# Table of Fermi velocities for crystals of space group R-3m that contain cobalt

Calculations with LDA in SIESTA 5.4.2 gave Fermi velocities for 8 crystals of space group R-3m that contain cobalt. The table collects the results. Unlike the other columns, the mean atomic mass follows directly from the formula.

```
crystal  mean Fermi velocity (×10⁵ m/s)  mean atomic mass (u)
CoPdO2                            4.052                  49.3
CoNiO2                            2.016                  37.4
CoPtO2                            6.114                  71.5
MgCoO2                            1.293                  28.8
CoRu                              4.142                  80.0
ZnCoO2                            1.500                  39.1
AlCo                              3.391                  43.0
CoCu3                             4.084                  62.4
```

Where the mean atomic mass is higher, the Fermi velocity is usually higher too. One exception is CoRu. Its mean atomic mass of 80.0 u exceeds the 71.5 u of CoPtO2. Its Fermi velocity, 4.142 ×10⁵ m/s, is nevertheless lower than the 6.114 ×10⁵ m/s of CoPtO2.

The Fermi velocity rises steadily along CoNiO2 2.016 ×10⁵ m/s, CoPdO2 4.052 ×10⁵ m/s, CoPtO2 6.114 ×10⁵ m/s. In this series one element moves down its group. The Fermi velocity ranges from 1.293 ×10⁵ m/s for MgCoO2 to 6.114 ×10⁵ m/s for CoPtO2.